This table holds calculated values of the elastic constant C33 and shear modulus for 10 crystals of four elements. All calculations used PBEsol and were run in VASP.

```
crystal,structure,C33 (GPa),shear modulus (GPa)
Mg2Hg2SeS3,P3m1,79,16
GaInAg2Te4,I-4,59,16
BaSrNF,R3m,77,24
ZnPbAsP,P3m1,113,24
Al2BSb2As,P3m1,152,27
La2MnCdO6,R-3,222,37
BaGaSiH,P3m1,66,42
K2SrNb2O7,I4/mmm,137,58
Ba2ScTaO6,P4/mmm,273,100
Ba2TaGaO6,P4/mmm,213,102
```

The shear modulus and the elastic constant C33 broadly follow each other in this table: where one is higher, the other is mostly higher. Against the tendency, the elastic constant C33 of BaGaSiH is lower than that of ZnPbAsP (66 GPa against 113 GPa), even though BaGaSiH has the higher shear modulus (42 GPa against 24 GPa). For the 4 entries that contain oxygen, the shear modulus averages 74 GPa. The remaining entries average 25 GPa.